**Calculated basal-plane product of resistivity and mean free path, Drude plasma energy, density of states near the Fermi level and mean nearest-neighbour distance: crystals that contain gold**

This table gives calculated values of the basal-plane product of resistivity and mean free path, Drude plasma energy, density of states near the Fermi level and mean nearest-neighbour distance for 6 crystals that contain gold. All values come from r2SCAN calculations run in the unnamed code.

| crystal | basal-plane product of resistivity and mean free path (×10⁻¹⁶ Ω m²) | Drude plasma energy (eV) | DOS within 0.2 eV of the Fermi level (states/eV per atom) | mean nearest-neighbour distance (Å) |
|---|---|---|---|---|
| TaAu (P4/mmm) | 6.40 | 6.858 | 0.61 | 2.89 |
| AuPd (R-3m) | 8.27 | 6.006 | 0.60 | 2.83 |
| InAu2 (I4/mmm) | 9.02 | 8.437 | 0.31 | 2.82 |
| Au2Sn (I4/mmm) | 10.13 | 7.478 | 0.31 | 2.77 |
| Au2Pd (I4/mmm) | 12.39 | 6.637 | 0.27 | 2.80 |
| AgAu2 (I4/mmm) | 10.22 | 8.283 | 0.26 | 2.85 |

With 12.39 ×10⁻¹⁶ Ω m², the basal-plane product of resistivity and mean free path of Au2Pd is the largest in this table. The basal-plane product of resistivity and mean free path of TaAu, 6.40 ×10⁻¹⁶ Ω m², is the smallest. On the whole, the density of states near the Fermi level falls as the basal-plane product of resistivity and mean free path rises: where the basal-plane product of resistivity and mean free path is larger, the density of states near the Fermi level is mostly lower. Not every pair fits. Take Au2Pd (basal-plane product of resistivity and mean free path 12.39 ×10⁻¹⁶ Ω m², density of states near the Fermi level 0.27 states/eV per atom) and AgAu2 (basal-plane product of resistivity and mean free path 10.22 ×10⁻¹⁶ Ω m², density of states near the Fermi level 0.26 states/eV per atom): Au2Pd has the larger basal-plane product of resistivity and mean free path, yet its density of states near the Fermi level is higher.